**Table of defect formation energy and gap between filled and empty levels for point defects in crystals that contain sulfur**

The table below lists the defect formation energy and gap between filled and empty levels of 8 point defects in crystals that contain sulfur, as I calculated them with PBEsol in VASP.

| crystal | crystal structure | defect | defect formation energy (eV) | gap between filled and empty levels (eV) |
|---|---|---|---|---|
| Ag2GeS3 | Cmc2_1 | S vacancy (next to 1 Ge), cell of 35 atoms | 1.179 | 0.85 |
| MgZr2PbS6 | Pmm2 | Pb interstitial, cell of 31 atoms | 0.234 | 0.40 |
| Ge4Te2SeS | Pm | Se interstitial, −1.5% biaxial strain in the (010) plane, cell of 33 atoms | 1.137 | 0.05 |
| Zr2SN2 | P6_3/mmc | S vacancy, cell of 39 atoms | 3.690 | 0.03 |
| ZnS | I-4m2 | H interstitial, −1% biaxial strain in the (001) plane, cell of 33 atoms | 2.450 | 0.03 |
| Mg6Te4SeS | C2/m | Mg vacancy (site 1 of 2), cell of 35 atoms | 2.747 | 0.00 |
| Co3Sn2S2 | R-3m | S vacancy, cell of 27 atoms | 2.637 | 0.00 |
| Zn5Te2Se2S | R3m | Zn vacancy (next to 4 Te), cell of 29 atoms | 1.551 | 0.00 |

Where the gap between filled and empty levels is larger, the defect formation energy tends to be lower. One deviation concerns the S vacancy in Zr2SN2 and the Zn vacancy in Zn5Te2Se2S: with 0.03 eV against 0.00 eV, the S vacancy in Zr2SN2 has the larger gap between filled and empty levels, yet its defect formation energy, 3.690 eV, is higher than the 1.551 eV of the Zn vacancy in Zn5Te2Se2S. All defects are treated as neutral. Their energies refer to exchange of atoms with the pure elements.